Exercise: net spin moments per atom for crystals that contain nickel

This exercise uses 11 crystals that contain nickel. Their net spin moments per atom come from calculations with revPBE in VASP. All structures were first relaxed. This was done with PBEsol. Unlike the other values, the mean atomic mass follows directly from the formula.

| crystal | mean atomic mass (u) | net moment per atom (μB) |
|---|---|---|
| ZrTl2NiTe4 (I-42m) | 133.63 | 0.2 |
| MnInNiAu (F-43m) | 106.36 | 1.0 |
| MnInNiPd (F-43m) | 83.72 | 1.1 |
| MnInNiPt (F-43m) | 105.88 | 1.1 |
| MnInNiIr (F-43m) | 105.17 | 1.1 |
| Fe3Ni5Pt3Ir (Pmmm) | 103.20 | 1.1 |
| Fe3Ni5PdPt3 (Pmmm) | 96.06 | 1.1 |
| Fe3CoNi5Pt3 (Pmmm) | 92.10 | 1.3 |
| MnFe3Ni5Pt3 (Pmmm) | 91.76 | 1.4 |
| MnFe3CoNi3 (Pmm2) | 57.19 | 1.8 |
| Fe2Ni (CdI2 type) | 56.79 | 1.9 |

Of all the crystals, Fe2Ni has the largest net spin moment per atom. It is 1.9 μB. At the other end stands ZrTl2NiTe4, with 0.2 μB. The net spin moment per atom and the mean atomic mass mostly move in opposite ways. A crystal with a larger net spin moment per atom usually has a lower mean atomic mass.

The trend fails for Fe3CoNi5Pt3 and MnInNiPd. Their net spin moment per atom values are 1.3 μB and 1.1 μB. Their mean atomic mass values are 92.10 u and 83.72 u. The mean atomic mass of Fe3CoNi5Pt3 is higher, although its net spin moment per atom is larger. 6 crystals in the table contain iron. Their mean net spin moment per atom is 1.4 μB. The other crystals have a mean net spin moment per atom of 0.9 μB.